## Defect formation energy and maximum shift of a host atom of point defects in crystals that contain tantalum

The table below lists the defect formation energy and maximum shift of a host atom of 15 point defects in crystals that contain tantalum, all calculated with PBEsol in VASP 6.6.1.

```
crystal     crystal structure                                      defect  defect formation energy (eV)  max. shift of a host atom (Å)
Ba2TaAlO6               Fm-3m                Al vacancy, cell of 39 atoms                         12.15                            0.1
K3TaNb2O9                P4mm   O vacancy (site 3 of 6), cell of 29 atoms                          5.93                            0.1
TaVN2                   P-6m2            C interstitial, cell of 37 atoms                          5.46                            0.7
TaNbC2                  P-6m2                Ta vacancy, cell of 31 atoms                          4.94                            0.1
TaNbN2                  P-6m2                Nb vacancy, cell of 35 atoms                          3.89                            0.2
TaAs2                    C2/m  As vacancy (5-fold site), cell of 35 atoms                          3.23                            0.1
TiTaAlC                 P-3m1  C vacancy (next to 6 Ta), cell of 31 atoms                          2.74                            0.0
TaV2              cubic Laves                 V vacancy, cell of 23 atoms                          2.56                            0.2
Ti3TaSi4                 Pmmm  Si vacancy (site 2 of 2), cell of 31 atoms                          2.28                            0.1
TaNbO5                     Pm           Ta interstitial, cell of 29 atoms                          1.53                            0.9
Ta2Al12WMo               Pmmm  Al vacancy (site 2 of 6), cell of 31 atoms                          1.16                            0.1
TaAl2C2              P6_3/mmc                 C vacancy, cell of 39 atoms                          1.00                            0.0
ZrTa2C3                 P-3m1            H interstitial, cell of 37 atoms                          0.87                            0.1
Ti2TaNbSi8                 Cm  Si vacancy (site 4 of 6), cell of 23 atoms                          0.60                            0.2
TaNbTe8                  P422         Ta-on-Nb antisite, cell of 40 atoms                          0.40                            0.1
```

Sorting by maximum shift of a host atom tells little about the defect formation energy here, as the two do not appear to be related. Splitting the table, the 3 crystals that contain oxygen come to a mean defect formation energy of 6.54 eV, and the others to 2.43 eV. Looking at the defect formation energy, the extremes are the Al vacancy in Ba2TaAlO6 at 12.15 eV and the Ta-on-Nb antisite in TaNbTe8 at 0.40 eV. For all of these, the defects are neutral and the energies are referenced to atoms exchanged with the pure elements.